Effective electron mass and band gap for a set of crystals that contain selenium

I calculated the effective electron mass and band gap of 11 crystals that contain selenium with PBEsol, using GPAW 26.7.0 with local orbitals, and collected the results in the table below. The mean atomic mass follows from the chemical formula alone, so it is not a computed result.

\begin{tabular}{lrrrr}
\hline
crystal & structure & electron mass (mₑ) & mean atomic mass (u) & band gap (eV) \\
\hline
MgZnSe2 & R-3m & 0.2 & 61.9 & 0.30 \\
MgZn2Se3 & I-4m2 & 0.1 & 65.3 & 1.56 \\
Sc2AlGaSe6 & R3 & 0.6 & 66.0 & 0.40 \\
ScAlGaInSe6 & R3 & 0.1 & 73.0 & 0.73 \\
Li2HgSiTeSe3 & Cm & 0.2 & 75.9 & 0.91 \\
CaZnTeSe & P3m1 & 0.1 & 78.0 & 1.48 \\
Zn4Te2SeS & Cm & 0.1 & 78.5 & 0.88 \\
Cd4Te2SeS & Cm & 0.1 & 102.0 & 0.43 \\
BaTeSe & Cc & 0.1 & 114.6 & 0.31 \\
HgPbSeS & P3m1 & 0.2 & 129.7 & 0.47 \\
Pb4Te2SeS & Cm & 0.4 & 149.4 & 0.90 \\
\hline
\end{tabular}

The band gap ranges from 0.30 eV for MgZnSe2 up to 1.56 eV for MgZn2Se3. Across this table, the effective electron mass shows no clear dependence on the band gap. Of the crystals in the table, 4 contain zinc. Their mean band gap is 1.05 eV, while the others average 0.59 eV.